**Calculated band gap and volume per atom of crystals that contain fluorine**

For 10 crystals that contain fluorine, the band gap and volume per atom were calculated with PBEsol, using the unnamed plane-wave code, and the results are collected in the following table.

```
crystal	structure	band gap (eV)	volume per atom (Å³)
Cd3BrCl3F2	Fmm2	2.3	27.416
CaCdBiF	P4/nmm	0.2	22.145
BaAgSeF	P4/nmm	1.3	21.476
SrCuTeF	P4/nmm	1.4	19.957
CsRbBi2F8	P2/m	4.6	18.878
RbFeF4	P4/mmm	1.2	16.121
CaPb3F8	Pm-3m	4.4	16.119
MgMoF6	R-3	0.0	15.146
CaF2	fluorite	7.2	13.272
Li2AgHF2	P-3m1	0.0	9.971
```

For the crystals listed here, the volume per atom cannot be predicted from the band gap in any clear way.